For 10 crystals that contain ruthenium, the Fermi velocity, density of states near the Fermi level and net spin moment per atom were calculated with PBEsol, using GPAW, and the results are collected in the following table. Prior to these calculations, all structures were relaxed with PBE. Unlike the other quantities, the mean atomic mass is not calculated but derived from the chemical formula. Calculations such as these do not indicate whether all of the crystals can be made. Certain of them exist solely on paper.

| crystal | structure | mean Fermi velocity (×10⁵ m/s) | DOS within 0.2 eV of the Fermi level (states/eV per atom) | mean atomic mass (u) | net moment per atom (μB) |
|---|---|---|---|---|---|
| MnGaPtRu | F-43m | 1.999 | 0.61 | 105.20 | 1.01 |
| TiCoRuW | P4mm | 3.227 | 0.79 | 97.93 | 0.16 |
| CoAg2Ru | Heusler | 2.734 | 1.16 | 93.94 | 0.84 |
| CoRu2Mo | P-6m2 | 3.497 | 1.15 | 89.26 | 0.37 |
| CoNiRu2 | Pmmm | 3.362 | 1.31 | 79.94 | 0.34 |
| Fe2PdRu | P4/mmm | 2.965 | 1.10 | 79.80 | 1.19 |
| Co3Ru | Cu3Au type | 2.733 | 1.61 | 69.47 | 0.86 |
| CoRuSiGe | P4mm | 3.111 | 0.55 | 65.18 | 0.17 |
| AlCoRu | I4mm | 2.860 | 0.78 | 62.33 | 0.70 |
| AlFeNiRu | F-43m | 2.388 | 0.83 | 60.65 | 1.01 |

The table shows a broad inverse tendency: where the net spin moment per atom is larger, the Fermi velocity is usually lower. Fe2PdRu departs from this tendency. Its net spin moment per atom is larger than that of Co3Ru (1.19 μB against 0.86 μB), yet its Fermi velocity is higher (2.965 ×10⁵ m/s against 2.733 ×10⁵ m/s).